Let me start with what is in the table: 10 films that contain antimony and their surface energy and mean nearest-neighbour distance, each value from a UPET calculation with PET-OMAD-S.

```
crystal,crystal structure,film,surface energy (J/m²),mean nearest-neighbour distance (Å)
SbO2(100),C2/c,8.7 Å,1.28,1.99
TaMo2SbN2(110),P4mm,8.7 Å,1.21,2.15
Al3GaSb2P2(11-20),R3m,10.4 Å,0.58,2.46
Ga3SbAs2(100),C2,6.2 Å,0.57,2.48
Ga2SbAs(11-20),R3m,6.3 Å,0.54,2.49
GaSb(110),zinc blende,13.0 Å,0.52,2.64
Ba2AgSb(110),Heusler,11.6 Å,0.42,3.44
InSb(110),zinc blende,9.2 Å,0.42,2.82
GaInSb2(11-20),P3m1,6.7 Å,0.41,2.68
GaIn2SbAs2(11-20),P3m1,8.6 Å,0.41,2.58
```

Broadly, crystals with a larger mean nearest-neighbour distance have a lower surface energy, though not every pair follows this. One exception is Ba2AgSb(110) against GaInSb2(11-20): Ba2AgSb(110) has the larger mean nearest-neighbour distance (3.44 Å against 2.68 Å), yet its surface energy is higher, 0.42 J/m² against 0.41 J/m². Next, InSb(110) and GaIn2SbAs2(11-20) give us one more exception. Even though InSb(110) has the larger mean nearest-neighbour distance (2.82 Å, compared with 2.58 Å for GaIn2SbAs2(11-20)), the surface energy of InSb(110) is higher, at 0.42 J/m² against 0.41 J/m². Nothing in the table has a mean nearest-neighbour distance above that of Ba2AgSb(110), 3.44 Å, or below that of SbO2(100), 1.99 Å.